### Band gap, density and volume per atom of crystals of four elements

For 7 crystals of four elements, we calculated the band gap, density and volume per atom. The calculations used PBE0 and were carried out in the unnamed code.

```
crystal      structure  band gap (eV)  density (g/cm³)  volume per atom (Å³)
Cu2HgGeS4        I-42m          1.861             5.45                 20.14
Zr3TiNi4Ge4      P-43m          1.452             7.26                 16.14
ZnCdSi2As4         I-4          2.313             4.86                 22.77
Zn2GePbP4          I-4          1.887             5.06                 21.92
ZrTiNi2Ge2       P-4m2          1.459             7.10                 15.66
Al2CuAgTe4       I-42m          2.135             5.25                 29.08
ZrTi3Ni4Ge4      P-43m          1.494             6.94                 15.16
```

ZnCdSi2As4 has the largest band gap in the table. The smallest belongs to Zr3TiNi4Ge4. In most cases, the crystals with the higher density show the smaller band gap.

Al2CuAgTe4 and Zn2GePbP4 break the pattern. The density of Al2CuAgTe4, 5.25 g/cm³, is higher than the 5.06 g/cm³ of Zn2GePbP4. Even so, its band gap is larger: 2.135 eV against 1.887 eV. Crystals that contain zirconium number 3 here. They have a mean band gap of 1.468 eV, while the others have one of 2.049 eV.